So far, 8 crystals that contain lithium have been calculated with r2SCAN in VASP, and their band gap, density and formation energy are listed in the table. Only the mean atomic mass does not come from the calculations, since it follows directly from the formula.

```
crystal    structure  band gap (eV)  mean atomic mass (u)  density (g/cm³)  formation energy (eV/atom)
NaLiY2Te4         Cm           1.19                    90            4.931                     -1.5402
LiCd3       P6_3/mmc           0.00                    86            7.288                     -0.1981
LiZn3Ag4       Im-3m           0.00                    79            8.565                     -0.1029
LiPd2Ge      Heusler           0.00                    73            8.868                     -0.5974
Li6BiSb         R-3m           0.95                    47            4.290                     -0.6986
LiTeH         Pmc2_1           2.51                    45            3.189                     -0.4971
NaLi2As      Heusler           1.67                    28            2.863                     -0.7376
LiZnH2        P4/mmm           0.00                    19            3.411                     -0.0255
```

Looking across the table, band gap tends to fall as density rises, although the trend is not strict. The trend does not hold for NaLiY2Te4 and LiZnH2. Although NaLiY2Te4 has the higher density (4.931 g/cm³ against 3.411 g/cm³), its band gap is larger: 1.19 eV against 0.00 eV.